For 10 crystals of space group P-3m1, the density, minimum direct gap and mean nearest-neighbour distance were calculated at the vdW-DF-cx level in SIESTA. The results are tabulated below.

| crystal | density (g/cm³) | minimum direct gap (eV) | mean nearest-neighbour distance (Å) |
|---|---|---|---|
| WMoTe4 | 8.6 | 0.923 | 2.7424 |
| WMoS4 | 6.4 | 1.541 | 2.4141 |
| HfTi2Pb3O9 | 9.0 | 2.237 | 2.1262 |
| Y2O3 | 5.6 | 4.568 | 2.2675 |
| SnSeS | 5.1 | 0.895 | 2.6743 |
| WMoSe4 | 8.0 | 1.290 | 2.5518 |
| K2GeF6 | 3.3 | 5.630 | 2.0750 |
| La2SO2 | 5.8 | 3.279 | 2.5345 |
| Ti2SnPb3O9 | 8.5 | 2.604 | 2.1311 |
| K2PtF6 | 4.8 | 2.458 | 2.1613 |

Of all entries, WMoTe4 had the largest mean nearest-neighbour distance (2.7424 Å) and K2GeF6 the smallest (2.0750 Å). Crystals with a larger minimum direct gap generally had a smaller mean nearest-neighbour distance. Y2O3 and HfTi2Pb3O9 went against this trend. Y2O3 had the larger minimum direct gap of the two (4.568 eV against 2.237 eV), yet its mean nearest-neighbour distance was larger: 2.2675 Å against 2.1262 Å. Down the series WMoS4 2.4141 Å, WMoSe4 2.5518 Å, WMoTe4 2.7424 Å, only one element changed, and the mean nearest-neighbour distance went up with each step.